Below are change in volume per atom and distance to the site's neighbours of 11 point defects in crystals that contain germanium. They come from MACE-MPA-0 calculations run in MACE 0.3.16.

| crystal | crystal structure | defect | change in volume (%) | mean distance to neighbours (Å) |
|---|---|---|---|---|
| Si5Ge3 | R3m | P-doped, cell of 32 atoms | -0.8 | 2.40 |
| Si3Ge3N8 | Pm | Se-doped, cell of 28 atoms | 3.1 | 2.31 |
| Si7Ge | P-43m | P-doped, cell of 32 atoms | -0.8 | 2.36 |
| ZrGeO4 | I4_1/a | Sc-doped, cell of 24 atoms | 0.3 | 2.25 |
| Ti2SiGe | Pmmm | 12.5% Sb | 1.9 | 2.90 |
| Si9Ge | R3m | Sb-doped, cell of 40 atoms | 1.0 | 2.57 |
| Ga4GeS8 | C2/m | As-doped, cell of 39 atoms | 2.9 | 2.49 |
| Cu2GeS3 | Imm2 | Zn-doped, cell of 30 atoms | 1.2 | 2.36 |
| Ge5Sn | Imm2 | 20% As, +1.6% biaxial strain in the (100) plane | -0.1 | 2.61 |
| MnAlGe | P4/nmm | 12.5% Co | -0.3 | 2.60 |
| Hf4Ni7Ge6 | Im-3m | 14.3% Pd | 2.5 | 2.59 |

Between the change in volume per atom and the distance to the site's neighbours, this table shows no clear connection.